### Table of point defects in crystals that contain oxygen with maximum atomic spin moment and density of states near the Fermi level

What follows is a table of 6 point defects in crystals that contain oxygen. The maximum atomic spin moment and density of states near the Fermi level in it were calculated at the r2SCAN level with the unnamed code. The crystal structures were relaxed beforehand with LDA, not with the method used for these values.

```
crystal    crystal structure                            defect  max. spin moment of an atom (μB)  DOS within 0.4 eV of the Fermi level (states/eV per atom)
CoO                     R-3m        Ga-doped, cell of 28 atoms                               2.4                                                      0.545
Nb2VWO8                 P2/m         F-doped, cell of 24 atoms                               1.2                                                      0.362
BaSrNb2O6              Fm-3m        Fe-doped, cell of 30 atoms                               3.6                                                      0.221
CrPdO2                  C2/m       O vacancy, cell of 31 atoms                               2.3                                                      0.181
Zn3CuO4                 C2/m                          8.33% Fe                               3.7                                                      0.137
TiVO4                   Cmmm  O interstitial, cell of 25 atoms                               0.6                                                      0.114
```

For these crystals, knowing the maximum atomic spin moment doesn't tell you much about the density of states near the Fermi level. The largest maximum atomic spin moment in the table belongs to Zn3CuO4 with 8.33% Fe (3.7 μB). The smallest belongs to the O interstitial in TiVO4 (0.6 μB).